**Computed effective electron mass and formation energy across crystals of space group P-31m**

For each of 10 crystals of space group P-31m, the effective electron mass and formation energy were calculated with PBE, using VASP 6.6.1, and are entered in the table.

```
crystal         electron mass (mₑ)  formation energy (eV/atom)
Sc6GaIn2N9                    0.49                      -1.168
Sc6Ga2InN9                    0.46                      -1.203
CdAs2O6                       0.24                      -1.243
AlGa2In3Cu6O12                0.47                      -1.293
Al2GaIn3Cu6O12                0.49                      -1.399
AlInCu2O4                     0.53                      -1.560
Hg2SnF6                       0.36                      -1.677
ScGaCu2O4                     0.60                      -1.824
Li2SnF6                       0.80                      -2.739
BaNb2O6                       2.63                      -2.900
```

There is a general tendency here for a higher formation energy to go with a smaller effective electron mass. The trend fails for Sc6GaIn2N9 and Hg2SnF6. Although the formation energy of Sc6GaIn2N9 is higher (-1.168 eV/atom, against -1.677 eV/atom), its effective electron mass is larger, at 0.49 mₑ against 0.36 mₑ. Of all entries, Sc6GaIn2N9 shows the highest formation energy (-1.168 eV/atom) and BaNb2O6 the lowest (-2.900 eV/atom).